### Point defects in crystals that contain calcium and their calculated distance to the site's neighbours, gap between filled and empty levels and change in volume per atom

Unnamed-code calculations at the HSE06 level were carried out for 10 point defects in crystals that contain calcium, and the resulting distance to the site's neighbours, gap between filled and empty levels and change in volume per atom are tabulated below.

| crystal | crystal structure | defect | mean distance to neighbours (Å) | gap between filled and empty levels (eV) | change in volume (%) |
|---|---|---|---|---|---|
| CaF2 | fluorite | 6.25% Ba | 2.5712 | 9.2 | 2.8 |
| CaSnO3 | R-3 | Pb-doped, cell of 40 atoms | 2.1705 | 4.3 | 0.9 |
| CaSiO3 | cubic perovskite | Se-doped, cell of 40 atoms | 2.1757 | 4.0 | 6.4 |
| CaC2 | C2/m | Ge-doped, cell of 72 atoms | 1.7342 | 2.1 | 1.4 |
| Ca3SiO | Imma | 25% S | 2.6459 | 1.1 | 9.0 |
| CaPdBN | P4/nmm | O-doped, cell of 32 atoms | 1.3760 | 0.0 | -0.2 |
| BaSrCa2Sb2O | I4mm | N-doped, cell of 35 atoms | 2.4409 | 0.0 | 0.3 |
| CaCuAs | P6_3/mmc | Ge-doped, cell of 24 atoms | 2.4020 | 0.0 | 0.7 |
| SrCaSb | I4/mmm | Sn-doped, cell of 30 atoms | 3.3990 | 0.0 | 0.1 |
| CaO2 | C2/c | 5.56% Y | 2.3339 | 0.0 | 0.4 |

The distance to the site's neighbours and the change in volume per atom do not appear to be related in any clear way here. A close match in the distance to the site's neighbours is found between Pb-doped CaSnO3 and Se-doped CaSiO3 (2.1705 Å and 2.1757 Å). Their changes in volume per atom, 0.9 % and 6.4 %, are clearly apart.